### Mean nearest-neighbour distance and bulk modulus across crystals with the half-Heusler structure

Using GPAW 26.7.0 with PBE, we calculated the mean nearest-neighbour distance and bulk modulus of 16 crystals with the half-Heusler structure. The table summarises these values.

| crystal | mean nearest-neighbour distance (Å) | bulk modulus (GPa) |
|---|---|---|
| KNaSe | 3.1778 | 19.09 |
| LiMgAl | 2.7298 | 31.52 |
| CaMgSi | 2.9214 | 43.87 |
| LiAgSe | 2.7132 | 46.15 |
| LiScSn | 2.7400 | 52.56 |
| LiAgS | 2.6051 | 52.81 |
| MgAuSn | 2.8164 | 68.36 |
| YInPd | 2.8911 | 74.26 |
| YAlAu | 2.8607 | 78.65 |
| ScPdSb | 2.7599 | 99.68 |
| LaOF | 2.4961 | 120.54 |
| HfPtSi | 2.6448 | 161.30 |
| ZrCoP | 2.4678 | 167.92 |
| TaRuSb | 2.6766 | 177.32 |
| PtMoSi | 2.5646 | 186.52 |
| IrMoSi | 2.5344 | 216.84 |

There is a general tendency for the bulk modulus to be lower in crystals whose mean nearest-neighbour distance is larger. An exception appears with YInPd and LiMgAl. The bulk modulus of YInPd is higher (74.26 GPa, against 31.52 GPa for LiMgAl), even though YInPd has the larger mean nearest-neighbour distance (2.8911 Å, against 2.7298 Å). For the mean nearest-neighbour distance, the two extremes are KNaSe, at 3.1778 Å, and ZrCoP, at 2.4678 Å.